The table below lists the mean nearest-neighbour distance and formation energy of 8 crystals of space group I4/mcm. All values were calculated with PET-OMAD-S using UPET.

| crystal | mean nearest-neighbour distance (Å) | formation energy (eV/atom) |
|---|---|---|
| V5SiB2 | 2.168 | -0.74 |
| Ca5Ge3H | 2.541 | -0.68 |
| TaV4Si3 | 2.445 | -0.55 |
| Nb5Ge3 | 2.645 | -0.55 |
| V5Ge3 | 2.468 | -0.44 |
| Ta5Ge3 | 2.637 | -0.43 |
| TlSe | 2.871 | -0.25 |
| ZnCdTe2 | 2.930 | 0.05 |

Crystals with a larger mean nearest-neighbour distance tend to have a higher formation energy as well. Comparison of Ca5Ge3H with TaV4Si3 shows a departure from this pattern. The mean nearest-neighbour distance of Ca5Ge3H is larger (2.541 Å compared with 2.445 Å), whereas its formation energy is lower (-0.68 eV/atom compared with -0.55 eV/atom). At one end of the range lies ZnCdTe2, with a mean nearest-neighbour distance of 2.930 Å, and at the other end lies V5SiB2, with a mean nearest-neighbour distance of 2.168 Å.